I ran 7 point defects in crystals that contain arsenic through CP2K 2026.2 at the PBE+D4 level. The table gives their distance to the site's neighbours and change in volume per atom.

```
crystal,crystal structure,defect,mean distance to neighbours (Å),change in volume (%)
Mg2AsH,P4/mmm,"Te-doped, cell of 32 atoms",2.949,2.937
InAs,Imm2,"Se-doped, +3% biaxial strain in the (110) plane, cell of 32 atoms",2.813,0.441
Al4Ga2Sb3As3,Cm,11.1% Se,2.570,-0.597
Ga2In2SbAs3,Pm,"Zn-doped, cell of 32 atoms",2.516,-1.870
Al2In3As5,Cm,"P-doped, cell of 30 atoms",2.516,-0.776
Al4BSbAs4,Cm,12.5% Zn,2.441,-0.722
Ga2InAsP2,P3m1,"N-doped, cell of 24 atoms",2.106,-3.816
```

Te-doped Mg2AsH has the largest change in volume per atom, at 2.937 %. N-doped Ga2InAsP2 has the smallest, at -3.816 %. If you sort by change in volume per atom, the distance to the site's neighbours mostly rises along with it. A larger change in volume per atom tends to mean a larger distance to the site's neighbours.

Compare Al4BSbAs4 with 12.5% Zn with Zn-doped Ga2In2SbAs3. Al4BSbAs4 with 12.5% Zn has a larger change in volume per atom (-0.722 % against -1.870 %). Its distance to the site's neighbours, though, is smaller: 2.441 Å against 2.516 Å. I split the table. The 3 crystals that contain gallium average -2.094 % in change in volume per atom. The remaining ones average 0.470 %.